**Minimum optical phonon frequency, Young's modulus, volume per atom and density computed for a set of crystals that contain titanium**

The table below lists the minimum optical phonon frequency, Young's modulus, volume per atom and density of 18 crystals that contain titanium, all calculated with PET-MAD-S 1.6 in UPET.

| crystal | min. optical phonon at Γ (cm⁻¹) | Young's modulus (GPa) | volume per atom (Å³) | density (g/cm³) |
|---|---|---|---|---|
| TiTa5C6 (C2/m) | 85.77 | 379 | 10.945 | 13.0 |
| Zr2TiN3 (C2/m) | 138.07 | 340 | 11.315 | 6.7 |
| TiTaVSi6 (P2) | 146.71 | 314 | 13.514 | 6.1 |
| Ti3V3Al2C4 (P-3m1) | 82.86 | 305 | 11.731 | 4.7 |
| Ti3WO8 (P2/m) | 105.14 | 266 | 10.622 | 5.9 |
| TiMoSiC (R3m) | 185.56 | 253 | 12.853 | 5.9 |
| TiAlN2 (P-4m2) | 290.05 | 249 | 11.347 | 3.8 |
| Ti3NbSi4 (Pm) | 159.81 | 249 | 14.892 | 4.9 |
| Zr4HfTi3Si8 (Pm) | 102.18 | 224 | 16.548 | 5.7 |
| TiNbRu2 (P4/mmm) | 124.77 | 214 | 15.363 | 9.3 |
| TiWO5 (Cc) | 91.91 | 158 | 11.379 | 6.5 |
| ZrTi2Zn2Sn2 (Fmmm) | 75.70 | 153 | 18.367 | 7.2 |
| TiAl2Rh (P-6m2) | 120.80 | 142 | 15.286 | 5.6 |
| TiSn2N4 (I-42d) | 100.80 | 132 | 14.341 | 5.6 |
| CaTiMoO6 (P312) | −160.63 | 130 | 12.554 | 4.1 |
| TiVSiGe (Pm) | 85.54 | 130 | 14.390 | 5.8 |
| HfTiSe4 (Imma) | −54.29 | 71 | 23.978 | 6.3 |
| CsTiTlBr6 (P3m1) | 19.91 | 12 | 33.561 | 4.8 |

The volume per atom and the Young's modulus mostly move in opposite directions here, with a few crystals out of step. Take Zr4HfTi3Si8 (volume per atom 16.548 Å³, Young's modulus 224 GPa) and CaTiMoO6 (volume per atom 12.554 Å³, Young's modulus 130 GPa). The first has the larger volume per atom, but its Young's modulus is higher, which goes against the trend. A further exception comes from comparing TiTaVSi6 with TiAlN2. For volume per atom, TiTaVSi6 reaches 13.514 Å³ and TiAlN2 reaches 11.347 Å³, so the volume per atom of TiTaVSi6 is larger. Even so, the Young's modulus of TiTaVSi6 (314 GPa) is higher than that of TiAlN2 (249 GPa). No crystal in the table has a Young's modulus above that of TiTa5C6 (379 GPa) or below that of CsTiTlBr6 (12 GPa). Averaged over the 3 crystals that contain carbon, the Young's modulus is 312 GPa, compared with 186 GPa for the remaining ones. For those new to these tables: negative frequencies are how imaginary modes are written here. Any such mode tells us the structure is not stable as built. A calculation like this cannot show whether each crystal can be made, and a few of them are known only on paper.